Calculated electron affinity and ionisation energy for films that contain aluminium

We calculated electron affinity and ionisation energy for 20 films that contain aluminium. All values come from PBE+D3 calculations carried out in CP2K. All crystals were first relaxed with PBEsol, and the calculations were then performed on the relaxed structures.

| crystal | crystal structure | film | electron affinity (eV) | ionisation energy (eV) |
|---|---|---|---|---|
| CaLiAlF6(11-20) | P312 | 5.0 Å | 2.229 | 8.45 |
| Al2O3(100) | C2/m | 11.5 Å | 2.717 | 7.08 |
| AlN(10-10) | wurtzite | 10.8 Å | 2.973 | 5.63 |
| Al5GaN6(10-10) | P31m | 4.7 Å | 3.472 | 5.42 |
| AlGaO3(100) | C2/m | 17.5 Å | 3.695 | 6.87 |
| AlGaBi2(11-20) | P3m1 | 11.2 Å | 3.850 | 4.35 |
| Al2PN(11-20) | R3m | 6.9 Å | 3.914 | 5.30 |
| AlGaInAs3(100) | Imm2 | 8.2 Å | 4.012 | 4.98 |
| AlGa2As3(11-20) | P3m1 | 8.0 Å | 4.064 | 5.10 |
| AlB2PN2(100) | Imm2 | 5.3 Å | 4.103 | 4.52 |
| GaAlSb2(100) | P-4m2 | 15.2 Å | 4.134 | 4.62 |
| AlInCu2O4(11-20) | P-3m1 | 4.6 Å | 4.153 | 4.44 |
| Al2GaN3(110) | – | 9 Å, Ga at the surface | 4.164 | 4.57 |
| InAlN2(11-20) | P3m1 | 6.6 Å | 4.235 | 5.46 |
| Al2InP3(11-20) | P3m1 | 7.9 Å | 4.313 | 5.75 |
| Al4InP5(11-20) | R3m | 7.8 Å | 4.339 | 5.73 |
| AlGaAsN(11-20) | R3m | 7.1 Å | 4.503 | 4.97 |
| AlIn2Sb3(100) | I-4m2 | 6.8 Å | 4.571 | 4.62 |
| Al2AsP(11-20) | R3m | 9.9 Å | 4.577 | 5.43 |
| AlInO3(11-20) | R3c | 7.7 Å | 4.888 | 6.69 |

The ionisation energy ranges from 4.35 eV for AlGaBi2(11-20) to 8.45 eV for CaLiAlF6(11-20). No clear connection between ionisation energy and electron affinity can be seen among these crystals. Although the ionisation energy of AlN(10-10) (5.63 eV) is close to that of Al4InP5(11-20) (5.73 eV), the two differ noticeably in electron affinity, with 2.973 eV against 4.339 eV.